A computational survey of formation energy and Debye temperature in crystals that contain ruthenium

The following table summarizes calculated formation energy and Debye temperature for 11 crystals that contain ruthenium. The calculations employed PBEsol as implemented in the unnamed plane-wave code.

| crystal | formation energy (eV/atom) | elastic Debye temperature (K) |
|---|---|---|
| CoRu (P4/mmm) | 0.16 | 575.8 |
| Al4Ni3Ru (P4/mmm) | -0.69 | 554.1 |
| Al4RhRu3 (Im-3m) | -0.76 | 527.6 |
| V2Ir3Ru3 (R-3m) | -0.32 | 487.8 |
| Ru3OsAs8 (C2/m) | -0.38 | 465.4 |
| Ta2RuN3 (P-62m) | -0.86 | 422.0 |
| NbRuSi (half-Heusler) | -0.33 | 359.1 |
| TiTa2Ru3 (P4/mmm) | -0.45 | 355.7 |
| Al4NiPt2Ru (Pmmm) | -0.84 | 355.4 |
| ZnNiRu2 (P4/mmm) | 0.20 | 330.3 |
| In3Ru2Pb (Pmma) | 0.09 | 277.4 |

The highest formation energy in the table, 0.20 eV/atom, belongs to ZnNiRu2, and the lowest, -0.86 eV/atom, to Ta2RuN3. No consistent trend connects the formation energy with the Debye temperature in the present data. The mean formation energy is -0.76 eV/atom for the 3 crystals that contain aluminium and -0.24 eV/atom for all others.